This memo covers 15 crystals of four elements. For each one the table gives minimum direct gap and mean nearest-neighbour distance, as calculated with PBEsol in SIESTA.

\begin{tabular}{lrrr}
\hline
crystal & structure & minimum direct gap (eV) & mean nearest-neighbour distance (Å) \\
\hline
HfSiGeO6 & P2 & 4.429 & 1.7056 \\
Na2LaYO4 & C2/m & 4.045 & 2.3508 \\
La2YScO6 & Amm2 & 3.564 & 2.2010 \\
MgZnSi2O6 & Cm & 3.524 & 1.7111 \\
Sc2Ga2SiO8 & C2/m & 3.147 & 1.8526 \\
BaNa4S2Cl2 & P4/mmm & 2.438 & 2.7735 \\
Mg2GaAgS4 & Pmn2\_1 & 2.178 & 2.3631 \\
Sc2AlIn3N6 & P1 & 1.796 & 2.0264 \\
BaSrTi2O6 & I4mm & 1.784 & 2.0887 \\
Zn3CdSe2S2 & R3m & 1.360 & 2.3981 \\
BaCdSeO & Cmcm & 0.992 & 2.4699 \\
YMgNO & P4/mmm & 0.963 & 2.2591 \\
Mg2Cd2HgTe5 & R3m & 0.845 & 2.7930 \\
HgPb2SeS2 & P-3m1 & 0.675 & 2.8842 \\
Cd4Te2SeS & Cm & 0.160 & 2.6280 \\
\hline
\end{tabular}

The mean nearest-neighbour distance is largest for HgPb2SeS2, at 2.8842 Å, and smallest for HfSiGeO6, at 1.7056 Å. Sorting by minimum direct gap mostly sorts by mean nearest-neighbour distance in reverse: crystals with a larger minimum direct gap generally show a smaller mean nearest-neighbour distance. The trend breaks for BaNa4S2Cl2 and YMgNO. With 2.438 eV against 0.963 eV, the minimum direct gap of BaNa4S2Cl2 is larger, while its mean nearest-neighbour distance of 2.7735 Å is larger than the 2.2591 Å of YMgNO. Another exception is Na2LaYO4 compared with Sc2AlIn3N6. Na2LaYO4 has the larger minimum direct gap (4.045 eV against 1.796 eV), yet its mean nearest-neighbour distance of 2.3508 Å is larger than the 2.0264 Å of Sc2AlIn3N6.